## Computed distance to the site's neighbours and change in volume per atom of point defects in crystals that contain molybdenum

Here we have 7 point defects in crystals that contain molybdenum, and the table gives their distance to the site's neighbours and change in volume per atom as we calculate them with SevenNet-l3i5 in SevenNet.

| crystal | crystal structure | defect | mean distance to neighbours (Å) | change in volume (%) |
|---|---|---|---|---|
| Nb2AlMo2C3 | P6_3/mmc | 16.7% Cd | 3.0383 | 1.04 |
| Co6WMo | P-6m2 | 16.7% Ni | 2.5387 | 0.22 |
| MoAs | P6_3/mmc | W-doped, cell of 32 atoms | 2.5600 | 0.11 |
| MoSi2 | I4/mmm | Ge-doped, cell of 27 atoms | 2.6462 | 0.85 |
| W3MoSi8 | P2/m | 12.5% In | 2.7396 | 5.76 |
| TaMoC2 | P-6m2 | Mn-doped, cell of 36 atoms | 2.1842 | -1.54 |
| W3Mo | R-3m | 20% Cr, +1% biaxial strain in the (0001) plane | 2.7331 | -0.69 |

Of all these crystals, Mn-doped TaMoC2 shows the smallest distance to the site's neighbours at 2.1842 Å, while Nb2AlMo2C3 with 16.7% Cd reaches 3.0383 Å, the largest distance to the site's neighbours here. When the distance to the site's neighbours goes up, the change in volume per atom mostly goes up with it. Compare W3Mo with 20% Cr with Co6WMo with 16.7% Ni. With 2.7331 Å against 2.5387 Å, W3Mo with 20% Cr has the larger distance to the site's neighbours, yet its change in volume per atom of -0.69 % comes out smaller than the 0.22 % we find for Co6WMo with 16.7% Ni. The distance to the site's neighbours doesn't separate W3MoSi8 with 12.5% In from W3Mo with 20% Cr (2.7396 Å against 2.7331 Å), but the change in volume per atom does: 5.76 % against -0.69 %.